In this table you will find 10 crystals of space group P-4m2. I computed their density and volume per atom with PBE, running VASP 6.6.1. The column with the mean atomic mass needs no calculation, since the formula already fixes it.

```
crystal   density (g/cm³)  mean atomic mass (u)  volume per atom (Å³)
Be2H3Br              3.01                 16.83                   9.3
Nb2B3C               6.28                 38.38                  10.2
Al3C2                3.24                 20.99                  10.8
Si3B5                2.50                 17.29                  11.5
Si3GeO8              2.17                 23.74                  18.2
Li                   0.57                  6.94                  20.2
MgZn3Te4             4.93                 91.36                  30.7
BaCd3Se4             4.84                 98.81                  33.9
NaTlTe2              4.85                120.64                  41.3
YHgTe2               5.31                136.17                  42.6
```

Broadly, I see mean atomic mass and density rising and falling together here, in the sense that a higher mean atomic mass tends to come with a higher density. Compare NaTlTe2 and Nb2B3C. The mean atomic mass is 120.64 u for NaTlTe2 and 38.38 u for Nb2B3C, the density 4.85 g/cm³ and 6.28 g/cm³. Here the crystal with the higher mean atomic mass has the lower density, contrary to the trend.

Although the atoms of NaTlTe2 are heavier, it is less dense than Nb2B3C. The reason is that they take up more room, 41.3 Å³ per atom against 10.2 Å³. Here is another case that does not fit. Compared with Be2H3Br, Si3GeO8 has the higher mean atomic mass, 23.74 u against 16.83 u, and still its density is lower: 2.17 g/cm³ as opposed to 3.01 g/cm³. Why is Si3GeO8 the less dense one despite its heavier atoms? Its volume per atom of 18.2 Å³ exceeds the 9.3 Å³ of Be2H3Br, and that outweighs the extra mass. If we sort the table by density, Li comes at one end with 0.57 g/cm³ and Nb2B3C at the other with 6.28 g/cm³. The 3 crystals that contain tellurium have a mean density of 5.03 g/cm³, the others one of 3.23 g/cm³.